# Computed minimum direct gap, mean nearest-neighbour distance and maximum zone-centre phonon frequency without LO shift across crystals of three elements

The table below lists the minimum direct gap, mean nearest-neighbour distance and maximum zone-centre phonon frequency without LO shift of 13 crystals of three elements, all calculated with PBE in the unnamed plane-wave code.

```
crystal	structure	minimum direct gap (eV)	mean nearest-neighbour distance (Å)	max. phonon at Γ, no LO shift (cm⁻¹)
La4Te3N2	Pnnm	0.7	2.704	474.35
Ga2HgTe4	I-4	0.7	2.703	201.75
GaIn5P6	P31m	0.6	2.498	331.88
Al2SbP	R3m	0.4	2.468	403.94
Ga3As2P	I-4m2	0.6	2.443	335.99
Mg5ZnS6	R3	3.1	2.421	341.89
Zn7CdS8	P3m1	1.6	2.365	330.18
KInF4	I-4m2	4.0	2.137	500.92
Mg4Bi2O9	P-3c1	1.2	2.085	595.71
Na2MoO4	Cmcm	4.5	1.940	891.28
HfGeO4	I4_1md	1.8	1.935	796.84
Mg2TiO4	spinel	4.5	1.924	747.32
BC2N	P222_1	2.1	1.555	1223.66
```

Where the maximum zone-centre phonon frequency without LO shift is higher, the mean nearest-neighbour distance is mostly smaller. La4Te3N2 and Zn7CdS8 go against this tendency. La4Te3N2 has the higher maximum zone-centre phonon frequency without LO shift (474.35 cm⁻¹ against 330.18 cm⁻¹), yet its mean nearest-neighbour distance is larger than that of Zn7CdS8: 2.704 Å compared with 2.365 Å. Looking at mean nearest-neighbour distance alone, La4Te3N2 leads with 2.704 Å, and BC2N trails with 1.555 Å.